**Volume per atom, shear modulus and longitudinal speed of sound in a set of crystals of space group I4/mmm**

This table holds calculated volume per atom, shear modulus and longitudinal speed of sound for 12 crystals of space group I4/mmm. The method was PET-MAD-S 1.6, run in UPET.

```
crystal     volume per atom (Å³)  shear modulus (GPa)  longitudinal speed of sound (km/s)
Li2InPb                     20.8                   15                                2.86
Pb8Te4Se3S                  32.2                   19                                2.87
Na2Ga3                      23.0                   12                                3.63
Y2AlIn5                     23.6                   32                                3.82
HfAgGe                      17.9                   56                                4.28
Ca2Sb                       31.3                   28                                4.68
Ti3Pd2                      16.0                   50                                5.11
NbGe2                       16.2                  133                                6.18
NaLi2Si                     17.1                   23                                6.23
Al                          15.9                   31                                6.68
Sc3In2N5                    11.9                  129                                7.71
Sc3GaN4                     10.9                  146                                8.93
```

Compare the shear modulus with the longitudinal speed of sound. In most cases the crystal whose shear modulus is higher also has the higher longitudinal speed of sound. Compare HfAgGe and NaLi2Si. HfAgGe has the higher shear modulus, 56 GPa against 23 GPa. But its longitudinal speed of sound, 4.28 km/s, is lower than the 6.23 km/s of NaLi2Si.